**Calculated density and volume per atom of crystals that contain chromium**

For 7 crystals that contain chromium, the density and volume per atom were calculated in UPET with PET-OMat-S, and the table collects the results. Unlike the other columns, the mean atomic mass was fixed by the formula alone.

| crystal | structure | density (g/cm³) | mean atomic mass (u) | volume per atom (Å³) |
|---|---|---|---|---|
| CrAuTe2 | P-3m1 | 8.8 | 126 | 23.7 |
| CrCuSe2 | R-3m | 6.4 | 68 | 17.8 |
| CrFe2 | P-3m1 | 8.0 | 55 | 11.4 |
| LiCrC2O6 | R32 | 2.9 | 18 | 10.2 |
| Cr3Fe | Fm-3m | 7.7 | 53 | 11.5 |
| CrWN2 | P3m1 | 11.7 | 66 | 9.4 |
| Ta4CrRu3N4 | I4mm | 13.1 | 95 | 12.0 |

Where the mean atomic mass was higher, the volume per atom was usually larger too. One exception was CrWN2: its mean atomic mass was higher than that of Cr3Fe (66 u against 53 u), yet its volume per atom was smaller (9.4 Å³ against 11.5 Å³). The volume per atom ranged from 9.4 Å³ for CrWN2 to 23.7 Å³ for CrAuTe2.